The table lists the mean nearest-neighbour distance and minimum direct gap of 7 films that contain aluminium, calculated with r2SCAN in the unnamed code.

\begin{tabular}{lrrrr}
\hline
crystal & crystal structure & film & mean nearest-neighbour distance (Å) & minimum direct gap (eV) \\
\hline
ScAlIn2N4(010) & Cm & 6.8 Å & 1.95 & 1.697 \\
Al2In2PN3(010) & Cm & 7.0 Å & 1.96 & 1.409 \\
AlP(10-10) & wurtzite & 13.4 Å & 2.33 & 2.313 \\
Al2Ga2AsP3(010) & Cm & 9.8 Å & 2.35 & 1.563 \\
AlGa4As5(11-20) & R3m & 6.0 Å & 2.44 & 0.808 \\
Al5Ga5In5Sb6As9(010) & – & 10 Å, Sb at the surface & 2.52 & 0.768 \\
Al2Ga3InSb6(010) & Cm & 19.7 Å & 2.67 & 0.772 \\
\hline
\end{tabular}

In most cases, the crystals with the larger minimum direct gap have the smaller mean nearest-neighbour distance. AlP(10-10) and ScAlIn2N4(010) run against this tendency. AlP(10-10) has the larger minimum direct gap of the two (2.313 eV against 1.697 eV), yet its mean nearest-neighbour distance is larger (2.33 Å against 1.95 Å).